The table lists Fermi velocity and density of states near the Fermi level for 7 crystals of space group R3m, calculated with optB88-vdW in CP2K. Before this step, each structure was relaxed with r2SCAN. Mean atomic mass is not a calculated result. It follows from the formula.

```json
[
  {"crystal": "Cu2HN", "mean atomic mass (u)": 35.53, "mean Fermi velocity (×10⁵ m/s)": 2.06, "DOS within 0.2 eV of the Fermi level (states/eV per atom)": 0.15},
  {"crystal": "ScNbCS", "mean atomic mass (u)": 45.48, "mean Fermi velocity (×10⁵ m/s)": 3.05, "DOS within 0.2 eV of the Fermi level (states/eV per atom)": 0.31},
  {"crystal": "NbGaCS", "mean atomic mass (u)": 51.68, "mean Fermi velocity (×10⁵ m/s)": 3.84, "DOS within 0.2 eV of the Fermi level (states/eV per atom)": 0.20},
  {"crystal": "YNbCS", "mean atomic mass (u)": 56.47, "mean Fermi velocity (×10⁵ m/s)": 3.11, "DOS within 0.2 eV of the Fermi level (states/eV per atom)": 0.28},
  {"crystal": "Ag2HN", "mean atomic mass (u)": 57.69, "mean Fermi velocity (×10⁵ m/s)": 2.10, "DOS within 0.2 eV of the Fermi level (states/eV per atom)": 0.18},
  {"crystal": "TaSiC2", "mean atomic mass (u)": 58.26, "mean Fermi velocity (×10⁵ m/s)": 3.71, "DOS within 0.2 eV of the Fermi level (states/eV per atom)": 0.38},
  {"crystal": "TiTaCN", "mean atomic mass (u)": 63.71, "mean Fermi velocity (×10⁵ m/s)": 6.47, "DOS within 0.2 eV of the Fermi level (states/eV per atom)": 0.34}
]
```

The highest density of states near the Fermi level in the table belongs to TaSiC2 (0.38 states/eV per atom), the lowest to Cu2HN (0.15 states/eV per atom). A higher Fermi velocity generally goes with a higher density of states near the Fermi level, though not in every case. NbGaCS and ScNbCS go against this tendency. NbGaCS has the higher Fermi velocity (3.84 ×10⁵ m/s against 3.05 ×10⁵ m/s), yet its density of states near the Fermi level is lower: 0.20 states/eV per atom against 0.31 states/eV per atom.